The table holds 11 crystals of four elements with their volume per atom, effective hole mass and minimum direct gap, all calculated with PBE+D3 using VASP 6.6.1.

```
crystal,structure,volume per atom (Å³),hole mass (mₑ),minimum direct gap (eV)
Cs2Sn2Br3Cl3,Pmmm,37.1,0.063,0.5
Ga4TeSe2S,P3m1,25.6,0.260,0.6
Al3SbAsP,P3m1,24.3,0.248,0.6
Be3CdSeS3,R3m,17.3,0.473,0.9
Al4TeSeS2,P3m1,24.9,0.307,1.2
Al3Ga2InP6,P31m,21.3,0.312,1.7
Li2GePbS4,I-4,23.9,0.975,1.7
LaIn2BiO6,P-3m1,15.7,2.012,2.4
ZnBe3SeS3,R3m,16.2,0.442,2.6
Cs2BaPbCl6,P4/mmm,39.7,0.367,2.8
SrLaGaO4,I4mm,13.4,2.374,3.6
```

I see a tendency for the effective hole mass to be smaller where the volume per atom is larger. Cs2BaPbCl6 and Al3SbAsP do not fit the trend: volume per atom 39.7 Å³ against 24.3 Å³, yet effective hole mass 0.367 mₑ against 0.248 mₑ, so the effective hole mass of Cs2BaPbCl6 is larger. I get the smallest volume per atom for SrLaGaO4 (13.4 Å³) and the largest volume per atom for Cs2BaPbCl6 (39.7 Å³).